To get a feel for how such data can be read, we start from a table of 10 crystals of space group Pmn2_1. Their formation energies were calculated with PBEsol in SIESTA. The mean atomic mass in the table is not a result of the calculations. It follows directly from the chemical formula.

```json
[
  {"crystal": "TiAl2Cu", "formation energy (eV/atom)": -0.30, "mean atomic mass (u)": 41.3},
  {"crystal": "Ga2AsN", "formation energy (eV/atom)": -0.32, "mean atomic mass (u)": 57.1},
  {"crystal": "NiPdGe2", "formation energy (eV/atom)": -0.35, "mean atomic mass (u)": 77.6},
  {"crystal": "NiPdGe", "formation energy (eV/atom)": -0.37, "mean atomic mass (u)": 79.2},
  {"crystal": "CoNiSi2", "formation energy (eV/atom)": -0.59, "mean atomic mass (u)": 43.4},
  {"crystal": "Pt4Si3Ge", "formation energy (eV/atom)": -0.62, "mean atomic mass (u)": 117.2},
  {"crystal": "HfTiGe2", "formation energy (eV/atom)": -0.68, "mean atomic mass (u)": 92.9},
  {"crystal": "ZrPtSi2", "formation energy (eV/atom)": -0.81, "mean atomic mass (u)": 85.6},
  {"crystal": "Nb2AsP", "formation energy (eV/atom)": -0.91, "mean atomic mass (u)": 72.9},
  {"crystal": "MnNF", "formation energy (eV/atom)": -1.16, "mean atomic mass (u)": 29.3}
]
```

Reading down the column, we find that the formation energy is highest for TiAl2Cu, at -0.30 eV/atom, and lowest for MnNF, at -1.16 eV/atom. For these crystals, the mean atomic mass varies without any clear link to the formation energy. Among the crystals listed, 3 contain nickel. Their formation energy averages -0.44 eV/atom, compared with -0.69 eV/atom for the others.